Longitudinal speed of sound, elastic constant C11 and lattice parameter a for a set of crystals with the half-Heusler structure

We calculated the longitudinal speed of sound, elastic constant C11 and lattice parameter a of 10 crystals with the half-Heusler structure with MACE-MPA-0 in MACE and give the results in the table.

| crystal | longitudinal speed of sound (km/s) | C11 (GPa) | a (Å) |
|---|---|---|---|
| NiReGe | 4.43 | 214 | 5.6446 |
| HfCoBi | 4.27 | 246 | 6.1999 |
| YPdBi | 3.64 | 124 | 6.7316 |
| HfRuSi | 4.75 | 224 | 6.0292 |
| PtMoSi | 4.77 | 219 | 5.8746 |
| YPtBi | 3.52 | 135 | 6.7375 |
| HfPtGe | 4.30 | 206 | 6.1681 |
| HfIrAs | 4.49 | 256 | 6.1281 |
| NiMoSi | 6.13 | 264 | 5.5929 |
| PdMoSi | 5.59 | 238 | 5.8175 |

The elastic constant C11 ranges from 124 GPa for YPdBi up to 264 GPa for NiMoSi. In most cases a crystal whose elastic constant C11 is higher than another's also has a longitudinal speed of sound that is higher.

One case against the tendency: HfCoBi has an elastic constant C11 of 246 GPa and PtMoSi one of 219 GPa, but the longitudinal speed of sound of HfCoBi (4.27 km/s) is lower than that of PtMoSi (4.77 km/s). Down the group, the elastic constant C11 drops step by step: NiMoSi 264 GPa, PdMoSi 238 GPa, PtMoSi 219 GPa.